Formation energy, shear modulus, elastic constant C12 and lattice parameter a of crystals with the half-Heusler structure

The table lists the formation energy, shear modulus, elastic constant C12 and lattice parameter a of 9 crystals with the half-Heusler structure. All values were calculated with PET-MAD-S 1.6 in UPET.

```
crystal	formation energy (eV/atom)	shear modulus (GPa)	C12 (GPa)	a (Å)
HfPtSi	-1.0859	67.89	138	6.0643
HfPtGe	-1.0602	54.91	131	6.1216
AlGaAu	-0.3468	27.60	88	6.0499
ScAuGe	-0.7551	38.24	85	6.2435
InIrBi	-0.1212	32.80	75	6.5225
InAgAu	-0.0772	2.53	75	6.4444
InPtSn	-0.5692	28.73	67	6.4210
YPdBi	-1.0727	37.00	65	6.6845
CaHgBi	-0.5257	2.56	47	7.1684
```

Look at the formation energy and the shear modulus side by side. Where the formation energy is higher, the shear modulus is mostly lower. InIrBi and CaHgBi do not fit the tendency. InIrBi has a higher formation energy (-0.1212 eV/atom, against -0.5257 eV/atom for CaHgBi). Its shear modulus is higher all the same (32.80 GPa, against 2.56 GPa). For HfPtSi and YPdBi, the formation energy nearly matches, at -1.0859 eV/atom and -1.0727 eV/atom. The shear modulus clearly does not, at 67.89 GPa and 37.00 GPa.